**Calculated maximum shift of a host atom, outward shift of the neighbours and defect formation energy for silicon vacancies in crystals that contain silicon**

Each of the 16 silicon vacancies in crystals that contain silicon in the table was calculated with PET-MAD-S 1.6 in UPET, and the table gives the resulting maximum shift of a host atom, outward shift of the neighbours and defect formation energy.

| crystal | crystal structure | defect | max. shift of a host atom (Å) | mean outward shift of neighbours (Å) | defect formation energy (eV) |
|---|---|---|---|---|---|
| CoSi2 | fluorite | Si vacancy, cell of 23 atoms | 0.0 | -0.012 | 2.476 |
| ZrSiS | P4/nmm | Si vacancy, −2.4% biaxial strain in the (001) plane, cell of 23 atoms | 0.1 | -0.076 | 1.721 |
| ZrHfTi2Si8 | Amm2 | Si vacancy (site 6 of 6), cell of 35 atoms | 0.1 | -0.007 | 1.583 |
| Ba3Al2Si2 | Immm | Si vacancy, cell of 34 atoms | 0.1 | 0.024 | 2.189 |
| CaSi2 | R-3m | Si vacancy (site 2 of 2), cell of 23 atoms | 0.1 | -0.009 | 2.480 |
| TaSi2 | P6_222 | Si vacancy, cell of 26 atoms | 0.1 | -0.020 | 1.659 |
| Hf2PtIrSi2 | Pmc2_1 | Si vacancy (site 2 of 2), cell of 23 atoms | 0.2 | -0.078 | 2.589 |
| Sr5Si3 | I4/mcm | Si vacancy (9-fold site), cell of 31 atoms | 0.2 | -0.141 | 1.798 |
| BaSrSi4 | I-4m2 | Si vacancy (site 1 of 2), cell of 29 atoms | 0.2 | 0.188 | 0.435 |
| SiGe | Imm2 | Si vacancy (next to 2 Ge and 2 Si), cell of 29 atoms | 0.4 | -0.342 | 3.357 |
| SiGe3 | P3m1 | Si vacancy (site 2 of 2), cell of 31 atoms | 0.4 | -0.221 | 2.728 |
| Si9Ge | R3m | Si vacancy (site 3 of 9), cell of 29 atoms | 0.5 | -0.281 | 3.247 |
| SiGeS4 | I-4 | Si vacancy, cell of 29 atoms | 0.9 | -0.516 | 4.002 |
| Si | Ia-3 | Si vacancy, cell of 31 atoms | 1.1 | -0.385 | 2.333 |
| Si3Ge2Sn | P3m1 | Si vacancy (next to 3 Si and 1 Sn), cell of 23 atoms | 2.0 | -0.491 | 1.754 |
| Si7GeSn2 | Imm2 | Si vacancy (site 4 of 7), cell of 29 atoms | 2.3 | -0.596 | 2.198 |

In most pairs of crystals, the one with the larger maximum shift of a host atom has the smaller outward shift of the neighbours. A departure from this pattern is seen for the Si vacancy in BaSrSi4 and the Si vacancy in CoSi2. Their maximum shifts of a host atom are 0.2 Å and 0.0 Å, so the Si vacancy in BaSrSi4 has the larger maximum shift of a host atom, but the outward shifts of the neighbours are 0.188 Å and -0.012 Å, so the outward shift of the neighbours of the Si vacancy in BaSrSi4 is larger.

Among these crystals, the Si vacancy in BaSrSi4 has the largest outward shift of the neighbours, 0.188 Å, and the Si vacancy in Si7GeSn2 has the smallest, -0.596 Å. Averaged over the 6 crystals that contain germanium, the outward shift of the neighbours is -0.408 Å, while the remaining crystals average -0.052 Å.